## Calculated minimum direct gap and ionisation energy of films that contain zinc

The values in the table were not taken from experiment but calculated with r2SCAN in the unnamed plane-wave code: they gave the minimum direct gap and ionisation energy of 11 films that contain zinc. We took the crystal structures as previously relaxed with PBEsol.

```
crystal,crystal structure,film,minimum direct gap (eV),ionisation energy (eV)
ZnS(11-20),P6_3mc,7.6 Å,3.23,6.44
Zn4CdS5(11-20),R3m,5.8 Å,2.73,6.20
Zn2SeS(010),Cm,9.7 Å,2.66,6.10
ZnGeO3(11-20),R-3,5.0 Å,2.62,7.37
Zn4Se3S(11-20),R3m,7.9 Å,2.60,6.05
MgZnO2(11-20),P3m1,8.2 Å,2.46,5.78
Zn5TeSe2S2(010),Imm2,8.0 Å,2.02,5.43
Zn2Cd2TeS3(11-20),P3m1,8.1 Å,1.98,5.64
ZnHgTeSe(11-20),R3m,4.3 Å,1.92,5.56
Zn5Te2S3(100),C2,13.4 Å,1.63,5.67
ZnHgSeS(11-20),R3m,8.1 Å,1.57,5.93
```

The table showed a tendency for the ionisation energy to be higher in crystals whose minimum direct gap was larger. One exception was Zn5TeSe2S2(010). Its minimum direct gap of 2.02 eV was larger than the 1.57 eV of ZnHgSeS(11-20), but its ionisation energy of 5.43 eV was lower than the 5.93 eV of ZnHgSeS(11-20). Reading down the column, we found the largest minimum direct gap for ZnS(11-20) (3.23 eV) and the smallest minimum direct gap for ZnHgSeS(11-20) (1.57 eV). The crystals Zn2SeS(010) and ZnGeO3(11-20) had nearly the same minimum direct gap, 2.66 eV and 2.62 eV, but clearly different ionisation energies, 6.10 eV and 7.37 eV. Averaged over the 4 crystals that contain tellurium, the minimum direct gap was 1.89 eV. The remaining crystals averaged 2.55 eV.